Outward shift of the neighbours, density of states near the Fermi level and maximum shift of a host atom of point defects in crystals that contain oxygen

This file holds outward shift of the neighbours, density of states near the Fermi level and maximum shift of a host atom for 10 point defects in crystals that contain oxygen. The values come from PBEsol calculations run in the unnamed plane-wave code.

| crystal | crystal structure | defect | mean outward shift of neighbours (Å) | DOS within 0.4 eV of the Fermi level (states/eV per atom) | max. shift of a host atom (Å) |
|---|---|---|---|---|---|
| LiNiP2O7 | C2 | O vacancy (site 2 of 4), cell of 32 atoms | 1.18 | 0.39 | 1.23 |
| CrAg2O2 | P-3m1 | O vacancy, cell of 34 atoms | −0.02 | 0.43 | 0.49 |
| LaCu7O12 | Im-3 | La-on-Cu antisite (4-fold site), cell of 40 atoms | 0.37 | 0.45 | 0.38 |
| Mn2ZnO6 | P-31m | Mn vacancy, cell of 26 atoms | 0.12 | 0.41 | 0.29 |
| CsRbOs4O12 | F-43m | O vacancy (site 2 of 2), cell of 35 atoms | 0.20 | 0.54 | 0.28 |
| NbVO4 | P2_1/c | Nb vacancy, cell of 35 atoms | 0.16 | 0.36 | 0.25 |
| Ba2Cu3O5 | Cmmm | Cu vacancy (site 2 of 2), cell of 49 atoms | 0.21 | 0.32 | 0.24 |
| TiWO4 | Pnc2 | Ti-on-W antisite, cell of 24 atoms | 0.01 | 0.49 | 0.19 |
| Ca3InO | Pm-3m | O vacancy, cell of 34 atoms | 0.12 | 0.61 | 0.12 |
| Ba2LuCu3O6 | P4/mmm | O vacancy (5-fold site), cell of 47 atoms | −0.06 | 0.23 | 0.08 |

The highest density of states near the Fermi level belongs to the O vacancy in Ca3InO (0.61 states/eV per atom). The lowest density of states near the Fermi level belongs to the O vacancy in Ba2LuCu3O6 (0.23 states/eV per atom). The maximum shift of a host atom does not follow the density of states near the Fermi level in any clear way in these data. For the 3 crystals that contain copper, the density of states near the Fermi level averages 0.33 states/eV per atom. For the remaining crystals it averages 0.46 states/eV per atom.